Calculated Fermi velocity and density of states near the Fermi level of crystals with the fcc structure

The values in the table are the Fermi velocity and density of states near the Fermi level of 8 crystals with the fcc structure, each calculated with LDA in FLEUR. The atomic positions and cells came from an earlier relaxation with PBEsol.

| crystal | mean Fermi velocity (×10⁵ m/s) | DOS within 0.2 eV of the Fermi level (states/eV per atom) |
|---|---|---|
| Y | 3.716 | 1.450 |
| Mn | 4.189 | 1.439 |
| Hf | 4.828 | 1.440 |
| Zr | 5.093 | 1.432 |
| Nb | 5.137 | 1.515 |
| Mo | 5.568 | 1.230 |
| Ta | 5.697 | 1.228 |
| Pb | 14.153 | 0.494 |

The Fermi velocity and the density of states near the Fermi level tended to move in opposite directions in this table. A counterexample came from Nb and Mn: with 5.137 ×10⁵ m/s the Fermi velocity of Nb was higher than the 4.189 ×10⁵ m/s of Mn, but its density of states near the Fermi level of 1.515 states/eV per atom was higher than 1.439 states/eV per atom. The density of states near the Fermi level ranged from 0.494 states/eV per atom for Pb to 1.515 states/eV per atom for Nb.